Computed elastic constant C44 and elastic constant C13 for crystals of four elements

The elastic constant C44 and elastic constant C13 reported here for 9 crystals of four elements are calculated values. I obtained them with PET-OMat-S, as implemented in UPET, and list them in the table. The mean atomic mass column requires no calculation, as it is determined by the formula of each crystal.

```
crystal       structure  C44 (GPa)  C13 (GPa)  mean atomic mass (u)
CrMoCN            P-6m2     229.84      215.2                  43.5
In3Co3Ni2Pd4       P3m1      12.86       98.3                  88.7
Ti4Ta2CN          P-3m1      12.73       88.9                  72.4
LiAl2CuPd4         R-3m      20.33       84.7                  68.8
Ba2HfTiO6          P4mm      93.55       78.8                  59.7
Mn2GaAg4Pb         R-3m       8.11       54.3                 102.3
Cu2AuAsSe4        P-42m       7.61       52.5                  89.4
Ba2TaPS6            R-3       9.83       42.7                  67.9
Mg4Zn3CdTe8         R3m      12.47       22.2                  89.2
```

In this set, the elastic constant C44 is highest for CrMoCN and lowest for Cu2AuAsSe4, at 229.84 GPa and 7.61 GPa respectively. I observe a general tendency for the elastic constant C44 to be lower in crystals whose mean atomic mass is higher, with some exceptions. The trend breaks down for In3Co3Ni2Pd4 relative to Ba2TaPS6. Its mean atomic mass is higher, at 88.7 u against 67.9 u, but its elastic constant C44 is higher, at 12.86 GPa against 9.83 GPa. Calculations of this kind do not show whether all of these crystals can be made, and some of them exist only on paper.